# Crystals that contain oxygen: calculated mean nearest-neighbour distance and maximum zone-centre phonon frequency without LO shift

The table below lists the mean nearest-neighbour distance and maximum zone-centre phonon frequency without LO shift of 12 crystals that contain oxygen, calculated with PET-OMat-S in UPET 0.3.1.

| crystal | mean nearest-neighbour distance (Å) | max. phonon at Γ, no LO shift (cm⁻¹) |
|---|---|---|
| Ca3Mn2O8 (R-3m) | 1.842 | 871 |
| HfSiGe2O8 (I-4) | 1.785 | 806 |
| Li2NbMn3O8 (C2/m) | 1.951 | 692 |
| ZrHfSi2O8 (Pmmm) | 1.908 | 919 |
| Hf2WSiO8 (Pm) | 1.960 | 839 |
| CrW3O12 (P4) | 1.841 | 1002 |
| Hf3VO8 (Amm2) | 2.019 | 706 |
| Li2IrOsO6 (R-3) | 1.926 | 681 |
| Gd2Ti2O7 (Fd-3m) | 2.046 | 734 |
| HfNbVMoO8 (Pmmm) | 2.030 | 749 |
| CuRhO2 (I4_1/amd) | 2.088 | 469 |
| Zr2HfVO8 (P-4m2) | 2.043 | 663 |

Sorting the table by mean nearest-neighbour distance shows the maximum zone-centre phonon frequency without LO shift mostly decreasing as the mean nearest-neighbour distance increases. The rule does not hold for every pair. Although HfNbVMoO8 has the larger mean nearest-neighbour distance (2.030 Å, compared with 1.926 Å for Li2IrOsO6), its maximum zone-centre phonon frequency without LO shift of 749 cm⁻¹ is higher than the 681 cm⁻¹ of Li2IrOsO6.